**The lattice parameter c, mean nearest-neighbour distance and lattice parameter b of crystals of space group Ibam**

Calculations with PET-MAD-S 1.6+D3(BJ) in UPET give the lattice parameter c, mean nearest-neighbour distance and lattice parameter b of the 7 crystals of space group Ibam listed in the table below.

```json
[
  {"crystal": "SiSe2", "c (Å)": 5.829, "mean nearest-neighbour distance (Å)": 2.279, "b (Å)": 9.800},
  {"crystal": "GeSe2", "c (Å)": 6.126, "mean nearest-neighbour distance (Å)": 2.370, "b (Å)": 9.277},
  {"crystal": "Ba2ZnAs2", "c (Å)": 6.520, "mean nearest-neighbour distance (Å)": 2.838, "b (Å)": 13.414},
  {"crystal": "SnSe2", "c (Å)": 6.646, "mean nearest-neighbour distance (Å)": 2.551, "b (Å)": 9.385},
  {"crystal": "Ba2ZnSb2", "c (Å)": 6.942, "mean nearest-neighbour distance (Å)": 2.996, "b (Å)": 14.131},
  {"crystal": "Ba2ZnBi2", "c (Å)": 7.102, "mean nearest-neighbour distance (Å)": 3.059, "b (Å)": 14.429},
  {"crystal": "Sr2SCl2", "c (Å)": 7.725, "mean nearest-neighbour distance (Å)": 2.853, "b (Å)": 10.749}
]
```

The largest mean nearest-neighbour distance in the table belongs to Ba2ZnBi2 (3.059 Å), the smallest to SiSe2 (2.279 Å). As a broad tendency, the crystals with the larger lattice parameter b are also those with the larger mean nearest-neighbour distance, but the tendency admits exceptions. Exceptions exist, and SiSe2 and GeSe2 provide one. Although SiSe2 has the larger lattice parameter b of the two, 9.800 Å against 9.277 Å, its mean nearest-neighbour distance of 2.279 Å is smaller than that of GeSe2, 2.370 Å. Consider the series SiSe2 2.279 Å, GeSe2 2.370 Å, SnSe2 2.551 Å. One element is replaced by the next one down its group, and each time the mean nearest-neighbour distance increases.